Project table of crystals with the zinc-blende structure with density, lattice parameter a, bulk modulus and estimated Vickers hardness

The table below lists the density, lattice parameter a, bulk modulus and estimated Vickers hardness of 17 crystals with the zinc-blende structure, all calculated with MACE-MPA-0 in MACE.

```
crystal	density (g/cm³)	a (Å)	bulk modulus (GPa)	estimated Vickers hardness (GPa)
BN	3.43	3.635	351	46
SiC	3.16	4.387	217	24
AlN	3.18	4.409	206	18
BP	2.99	4.529	149	14
GaN	5.95	4.538	153	15
GeC	5.69	4.624	181	17
BAs	5.13	4.806	173	12
SnC	6.75	5.047	134	7
BSb	5.91	5.301	139	9
GaP	4.00	5.508	80	6
SiGe	3.85	5.579	75	6
GaAs	5.08	5.739	65	5
InP	4.53	5.979	69	4
SiSn	4.47	6.021	70	4
GeSn	5.58	6.108	52	3
InAs	5.30	6.195	53	3
InSb	5.44	6.611	40	3
```

Crystals with a larger lattice parameter a tend to have a lower estimated Vickers hardness, though this is a tendency and not a strict rule. Take GeC (lattice parameter a 4.624 Å, estimated Vickers hardness 17 GPa) and BP (lattice parameter a 4.529 Å, estimated Vickers hardness 14 GPa). The first has the larger lattice parameter a, but its estimated Vickers hardness is higher, which goes against the trend. Each step down the group in GaN 15 GPa, GaP 6 GPa, GaAs 5 GPa brings a lower value of the estimated Vickers hardness. The 3 crystals that contain nitrogen have a mean estimated Vickers hardness of 26 GPa. The others average 8 GPa.